# Calculated mean nearest-neighbour distance, density and formation energy for crystals of space group Cmmm

Here are calculated mean nearest-neighbour distance, density and formation energy for 18 crystals of space group Cmmm. The calculations were done with SevenNet-l3i5 in SevenNet 0.13.0.

| crystal | mean nearest-neighbour distance (Å) | density (g/cm³) | formation energy (eV/atom) |
|---|---|---|---|
| LaZn2Pt3 | 2.73 | 12.681 | -0.8149 |
| CaZnF4 | 2.10 | 3.535 | -3.1269 |
| RbKFe4As4 | 2.57 | 5.247 | -0.3281 |
| ZrHfO4 | 2.10 | 7.087 | -3.4124 |
| Al8CoNiRh2Ru4 | 2.57 | 7.341 | -0.8052 |
| ZrSiO4 | 1.87 | 4.760 | -2.7782 |
| ZrTi3O8 | 2.10 | 5.062 | -2.8699 |
| YSc2In2N5 | 2.30 | 6.178 | -0.9601 |
| MgCd3O4 | 2.27 | 6.939 | -1.3848 |
| Co3NiSi8 | 2.31 | 4.946 | -0.4823 |
| Ta3Nb | 2.87 | 14.377 | 0.0016 |
| TaWSi4 | 2.66 | 9.268 | -0.3662 |
| Al6Ni5Cu | 2.49 | 5.900 | -0.6061 |
| TiNbO4 | 2.00 | 4.935 | -2.7149 |
| MgMn2B2 | 2.06 | 5.151 | -0.2853 |
| ScAlGaN3 | 2.07 | 5.046 | -0.9873 |
| Pd2Pt | 2.77 | 14.585 | -0.0377 |
| CsRbFe4As4 | 2.59 | 5.760 | -0.3155 |

Sorting by formation energy puts the crystals roughly, but not exactly, in order of rising mean nearest-neighbour distance. One exception is MgMn2B2: its formation energy is higher than that of LaZn2Pt3 (-0.2853 eV/atom against -0.8149 eV/atom), yet its mean nearest-neighbour distance is smaller (2.06 Å against 2.73 Å). Formation energy ranges from -3.4124 eV/atom for ZrHfO4 up to 0.0016 eV/atom for Ta3Nb. Averaged over the 3 crystals that contain zirconium, the formation energy is -3.0202 eV/atom, against -0.8809 eV/atom for the rest.